Calculated data: density and mean nearest-neighbour distance of 9 crystals of space group Cm that contain oxygen. Method: rev-vdW-DF2. Program: VASP 6.6.1. The mean atomic mass is given for reference. It follows directly from the formula.

```
crystal    density (g/cm³)  mean atomic mass (u)  mean nearest-neighbour distance (Å)
Li7AgO4               3.24                  18.4                               1.9704
MgGeO2                4.41                  32.2                               1.9603
MgZn2SnO4             5.60                  42.2                               2.0267
ZnSnO2                6.13                  54.0                               1.9952
CdGe2SnO4             6.23                  55.0                               1.9852
ZnSn3O4               6.07                  60.7                               2.1572
GeSn3O4               5.93                  61.6                               2.1075
BaSn3O4               6.26                  69.7                               2.1860
In3Au5O4              9.93                 116.1                               2.0933
```

The highest density is that of In3Au5O4, at 9.93 g/cm³. The lowest density is that of Li7AgO4, at 3.24 g/cm³. There is a tendency here. Crystals with a higher density usually have a higher mean atomic mass. Compare ZnSnO2 with GeSn3O4. ZnSnO2 has the higher density (6.13 g/cm³ against 5.93 g/cm³), but its mean atomic mass is lower (54.0 u against 61.6 u). GeSn3O4 is less dense than ZnSnO2 although its atoms are heavier. The reason is that they take up more room: 17.259 Å³ per atom against 14.637 Å³.